Elastic constant C13 and density computed for crystals of space group P-6m2

For 10 crystals of space group P-6m2, elastic constant C13 and density were calculated with SevenNet-0 using SevenNet 0.13.0 and are tabulated below.

```
crystal,C13 (GPa),density (g/cm³)
NaLiHg,7,5.190
Na6BiP,8,2.816
Sc4ZnPb,41,5.537
GaFe6Bi,89,9.186
Ti2V,93,5.122
AlW2N3,97,12.186
ScAlBi2O6,124,6.922
Co6WMo,197,11.354
NbPt6Mo,204,17.797
NiRu5,260,11.729
```

In most cases a crystal with a higher density also has a higher elastic constant C13. The trend does not hold for Sc4ZnPb and Ti2V. Sc4ZnPb has the higher density, 5.537 g/cm³ against 5.122 g/cm³, but its elastic constant C13 is lower, 41 GPa against 93 GPa.

Likewise, AlW2N3 has a higher density than Co6WMo (12.186 g/cm³ against 11.354 g/cm³), and its elastic constant C13 (97 GPa) is nonetheless lower than that of Co6WMo (197 GPa). Of all entries, NbPt6Mo has the highest density and Na6BiP the lowest density, at 17.797 g/cm³ and 2.816 g/cm³.